## Crystals that contain molybdenum: density and mean nearest-neighbour distance

This record gives calculated density and mean nearest-neighbour distance for 18 crystals that contain molybdenum. The calculations were run in GPAW 26.7.0 with SCAN. The mean atomic mass column was taken from the formula, not from the calculations.

| crystal | density (g/cm³) | mean atomic mass (u) | mean nearest-neighbour distance (Å) |
|---|---|---|---|
| TaW2Mo (Pmmm) | 16.748 | 161.1 | 2.740 |
| WMo (R-3m) | 14.547 | 139.9 | 2.690 |
| WMo (CsCl type) | 14.929 | 139.9 | 2.724 |
| PtMo3 (Cu3Au type) | 13.264 | 120.7 | 2.775 |
| NbMo (Cmmm) | 9.468 | 94.4 | 2.754 |
| RuMoGe (P-6m2) | 10.422 | 89.9 | 2.553 |
| ReMoP2 (P-3m1) | 10.129 | 86.0 | 2.424 |
| CoMo2 (fluorite) | 9.063 | 83.6 | 2.462 |
| MoGe3 (Pm-3n) | 8.326 | 78.5 | 2.575 |
| AlMoGe (P3_212) | 7.332 | 65.2 | 2.613 |
| MoP (WC type) | 7.351 | 63.5 | 2.449 |
| MoSnS4 (Imma) | 4.256 | 57.1 | 2.439 |
| FeMoP2 (P-3m1) | 6.826 | 53.4 | 2.300 |
| MoSi2 (I4/mmm) | 6.314 | 50.7 | 2.584 |
| MoSi2 (P6_222) | 6.348 | 50.7 | 2.550 |
| Al4CuMo (I4/mmm) | 4.274 | 44.6 | 2.572 |
| CoNiMo2Si8 (P2/m) | 5.244 | 44.5 | 2.312 |
| TiMoN2 (P-6m2) | 7.277 | 43.0 | 2.145 |

The highest density in the table belonged to TaW2Mo, at 16.748 g/cm³, and the lowest to MoSnS4, at 4.256 g/cm³. A higher mean atomic mass mostly went together with a higher density. The trend did not hold for MoSnS4 compared with TiMoN2. Although MoSnS4 had the higher mean atomic mass (57.1 u versus 43.0 u), its density (4.256 g/cm³) was lower than that of TiMoN2 (7.277 g/cm³). MoSnS4 was the less dense of the two even though its atoms were heavier. Each atom took up more room, 22.30 Å³ against 9.80 Å³ for TiMoN2, and since density is mean atomic mass over volume per atom, this accounted for the difference.